Crystals that contain vanadium, with calculated formation energy and degree of spin polarisation near the Fermi level

This table lists the formation energy and degree of spin polarisation near the Fermi level of 17 crystals that contain vanadium. All values were calculated with PBEsol in Quantum ESPRESSO.

| crystal | formation energy (eV/atom) | degree of spin polarisation (%) |
|---|---|---|
| HfVO4 (I-4m2) | −2.933 | 94.51 |
| CaVO3 (cubic perovskite) | −2.842 | 12.00 |
| TaVO4 (I-4m2) | −2.627 | 91.10 |
| VO2 (I4_1/amd) | −2.411 | 94.75 |
| VWO4 (Cmmm) | −2.228 | 16.52 |
| Y2V2S3O3 (P-4m2) | −1.975 | 67.96 |
| Nb3V2N5 (I4/mmm) | −1.169 | 17.26 |
| Li2VCoS4 (C2/m) | −0.970 | 74.21 |
| Li2VFeS4 (C2/m) | −0.968 | 0.16 |
| KVSe2 (R3m) | −0.858 | 100.00 |
| Hf2VRu3Si3 (Amm2) | −0.813 | 10.80 |
| Li2VSe2 (P-4m2) | −0.762 | 95.71 |
| NbVSe4 (Cmmm) | −0.616 | 16.24 |
| TaVTe4 (P2/m) | −0.306 | 11.76 |
| VNiAs (half-Heusler) | −0.189 | 71.84 |
| V2MnCo (P4/mmm) | −0.187 | 38.24 |
| VGe2Sn (P-4m2) | 0.557 | 83.85 |

We see no clear connection between the degree of spin polarisation near the Fermi level and the formation energy of these crystals. Compare VWO4 and NbVSe4. Their degrees of spin polarisation near the Fermi level, 16.52 % and 16.24 %, are close, while their formation energies are not: −2.228 eV/atom for VWO4, −0.616 eV/atom for NbVSe4. KVSe2 has the highest degree of spin polarisation near the Fermi level in the table, at 100.00 %. The lowest degree of spin polarisation near the Fermi level belongs to Li2VFeS4, at 0.16 %.